Maximum gap near the Fermi level, maximum shift of a host atom and defect formation energy for a set of gallium vacancies

All entries are calculated values: the maximum gap near the Fermi level, maximum shift of a host atom and defect formation energy of 12 gallium vacancies, computed with PBEsol using VASP.

```
crystal      crystal structure                                                                                      defect  max. gap near the Fermi level (eV)  max. shift of a host atom (Å)  defect formation energy (eV)
AlGa2N3                     Cm                                                  Ga vacancy (site 4 of 4), cell of 23 atoms                                1.56                            0.2                         7.542
MgZnGa4O8                F-43m                                                                Ga vacancy, cell of 27 atoms                                2.33                            0.2                         9.317
Al3Ga2As2P3                 Cm                                         Ga vacancy (next to 2 As and 2 P), cell of 29 atoms                                1.13                            0.2                         4.100
Ga3InAs2P2                Pmm2  Ga vacancy (next to 2 As and 2 P), +1% biaxial strain in the (001) plane, cell of 31 atoms                                0.54                            0.2                         3.697
AlGa2InO6                   R3                                                  Ga vacancy (site 2 of 2), cell of 39 atoms                                2.52                            0.2                         9.410
GaAl3As4                    Cm                                                                Ga vacancy, cell of 31 atoms                                1.14                            0.3                         3.714
AlGa2AsP2                   Cm                                         Ga vacancy (next to 2 As and 2 P), cell of 35 atoms                                1.19                            0.3                         3.928
GaInO3                     R-3                                                                Ga vacancy, cell of 39 atoms                                1.46                            0.3                         9.682
Ga3InAsP3                   Cm                                                  Ga vacancy (site 3 of 3), cell of 31 atoms                                0.99                            0.3                         4.038
Ga2AsP                     R3m                                         Ga vacancy (next to 1 As and 3 P), cell of 27 atoms                                1.02                            0.4                         3.963
GaInAsP             I2_12_12_1                                                                Ga vacancy, cell of 31 atoms                                0.32                            0.4                         3.491
Ga3AsP2                  I-4m2                                         Ga vacancy (next to 2 As and 2 P), cell of 29 atoms                                1.05                            0.4                         3.656
```

A higher defect formation energy is, for most entries, accompanied by a larger maximum gap near the Fermi level. The trend does not hold for the Ga vacancy in Ga3InAsP3 and the Ga vacancy in GaAl3As4. Although the defect formation energy of the Ga vacancy in Ga3InAsP3, 4.038 eV, is higher than that of the Ga vacancy in GaAl3As4, 3.714 eV, the maximum gap near the Fermi level of the Ga vacancy in Ga3InAsP3 (0.99 eV) is smaller than that of the Ga vacancy in GaAl3As4 (1.14 eV).

The defects are neutral, and their energies refer to atoms exchanged with the pure elements.